### Mean nearest-neighbour distance and elastic constant C44 for a set of crystals that contain yttrium

Using PET-OMAD-S in UPET, we obtained the mean nearest-neighbour distance and elastic constant C44 of 10 crystals that contain yttrium. The table shows them.

| crystal | structure | mean nearest-neighbour distance (Å) | C44 (GPa) |
|---|---|---|---|
| YInN2 | P4/nmm | 2.2743 | 110.81 |
| Y2Sc2GaN5 | R3m | 2.2740 | 87.97 |
| YAl | CsCl type | 3.0859 | 64.63 |
| Y6AlPbC2 | P4/mmm | 2.6169 | 62.68 |
| YNi2 | cubic Laves | 2.6426 | 61.58 |
| YAlO3 | P3m1 | 1.9606 | 48.31 |
| YTl | CsCl type | 3.2334 | 38.15 |
| Y5Bi3 | P6_3/mcm | 3.1065 | 29.55 |
| Y2Al2GaN5 | R3m | 1.9751 | 21.22 |
| YF3 | ReO3 type | 2.1668 | 9.39 |

No clear trend connects the mean nearest-neighbour distance with the elastic constant C44 in this set. The largest mean nearest-neighbour distance in the table belongs to YTl (3.2334 Å). The smallest mean nearest-neighbour distance belongs to YAlO3 (1.9606 Å).

Some of these crystals exist only on paper. The calculations do not show whether all of them can be made.